For a first look at crystals of space group R-3 that contain oxygen, the table shows the density, volume per atom and band gap of 11 of them, as calculated with PBEsol in VASP.

```
crystal    density (g/cm³)  volume per atom (Å³)  band gap (eV)
TiRuBi2O6             9.29                11.843           0.28
TiCu2WO6              7.30                10.345           0.15
La2ZnNiO6             7.28                11.355           0.98
La2AlRuO6             7.26                11.472           0.00
Zr7Pb2O16             6.83                12.734           3.33
NbVIn2O6              6.74                11.572           0.00
Na2NbOsO6             6.09                11.584           0.00
Fe3TeO6               5.81                11.179           0.00
VCuO3                 5.54                 9.736           0.65
Y3ScO6                4.88                13.875           4.56
BaSc2FeO6             4.84                13.006           0.00
```

In this table, the volume per atom and the band gap are not related in any clear way.